### Point defects in crystals that contain cobalt: change in volume per atom, density of states near the Fermi level and distance to the site's neighbours

The following table holds calculated change in volume per atom, density of states near the Fermi level and distance to the site's neighbours for 6 point defects in crystals that contain cobalt. VASP 6.6.1 was used with AM05 for all of them.

\begin{tabular}{lrrrrr}
\hline
crystal & crystal structure & defect & change in volume (\%) & DOS within 0.4 eV of the Fermi level (states/eV per atom) & mean distance to neighbours (Å) \\
\hline
Al2CoCu & P4/mmm & 25\% Mn & -0.502 & 0.5 & 2.66 \\
FeCo2Ni & P4/mmm & 25\% Zn & 0.763 & 1.1 & 2.48 \\
CoNiSi4 & R-3m & 6.25\% Ge & 0.976 & 0.2 & 2.34 \\
CoSi2 & fluorite & 12.5\% Pd & 2.697 & 0.3 & 2.44 \\
CoRu2Mo & P4/mmm & 25\% Ti & -0.154 & 0.9 & 2.64 \\
Ga4FeCo3 & P4/mmm & 25\% Al & -0.216 & 0.7 & 2.46 \\
\hline
\end{tabular}

Crystals with a larger distance to the site's neighbours mostly have a smaller change in volume per atom. An exception is FeCo2Ni with 25% Zn. Its distance to the site's neighbours of 2.48 Å is larger than the 2.46 Å of Ga4FeCo3 with 25% Al. Its change in volume per atom of 0.763 % is larger than the -0.216 % of Ga4FeCo3 with 25% Al. CoSi2 with 12.5% Pd has the largest change in volume per atom, with 2.697 %. Al2CoCu with 25% Mn has the smallest, with -0.502 %.